This table reports the band gaps of 11 crystals of space group P3m1, calculated with PBEsol0 using VASP 6.6.1. Prior to computing the properties, each structure was relaxed with PBE. No calculation is involved in the mean atomic mass, which follows from the composition given by the formula.

| crystal | band gap (eV) | mean atomic mass (u) |
|---|---|---|
| K2NaNb3Se9 | 1.4 | 72.7 |
| Al3GaIn2As6 | 1.6 | 69.2 |
| LaLu2ScO6 | 5.9 | 63.0 |
| Ga2AsP | 2.2 | 61.3 |
| LaYO3 | 6.2 | 55.2 |
| NaCuCl2 | 3.4 | 39.4 |
| K2NaNb3O9 | 4.5 | 34.9 |
| AlGaBP3 | 2.2 | 33.4 |
| B2AsN | 1.0 | 27.6 |
| B2PN | 1.8 | 16.7 |
| LiAlO2 | 4.2 | 16.5 |

- Of all entries, B2AsN has the smallest band gap at 1.0 eV, whereas LaYO3 reaches 6.2 eV, the largest band gap listed.
- Here the mean atomic mass and the band gap appear to be largely unrelated.
- On average, crystals that contain oxygen (4 of them) show a band gap of 5.2 eV, and the others one of 1.9 eV.